Calculated distance to the site's neighbours and change in volume per atom across sulfur-doped crystals

Here are 12 sulfur-doped crystals with their distance to the site's neighbours and change in volume per atom. None of these numbers were measured. They come from PBEsol calculations run in VASP.

```
crystal	crystal structure	defect	mean distance to neighbours (Å)	change in volume (%)
NiSe2	Pa-3	S-doped, cell of 24 atoms	2.3563	-0.998
Si3Ge3N8	Pm	S-doped, cell of 28 atoms	2.1866	4.603
AlGaAsP	P3m1	S-doped, cell of 36 atoms	2.4389	-0.450
Mg2SiGeN4	P2_1	S-doped, cell of 32 atoms	2.3291	4.200
GaIn2P3	I-4m2	S-doped, cell of 30 atoms	2.6066	0.960
CdSe	zinc blende	S-doped, cell of 32 atoms	2.5417	-0.806
Zr3O	P6_322	S-doped, cell of 24 atoms	2.4147	3.574
Sc3Al2N5	R-3m	S-doped, cell of 40 atoms	2.3369	2.765
Mg3VN3	Cmcm	S-doped, cell of 28 atoms	2.1847	4.548
Na5H7Se4O18	P-1	S-doped, cell of 34 atoms	1.3672	5.671
AlGaPN	P3m1	S-doped, cell of 36 atoms	2.3287	0.127
Ca4Te3Se	Pm-3m	S-doped, cell of 32 atoms	3.0314	-0.534
```

Sort the crystals by change in volume per atom, and the distance to the site's neighbours mostly falls as you go. Not every crystal fits. S-doped GaIn2P3 has a larger change in volume per atom than S-doped NiSe2, 0.960 % against -0.998 %. Yet its distance to the site's neighbours is larger, 2.6066 Å against 2.3563 Å.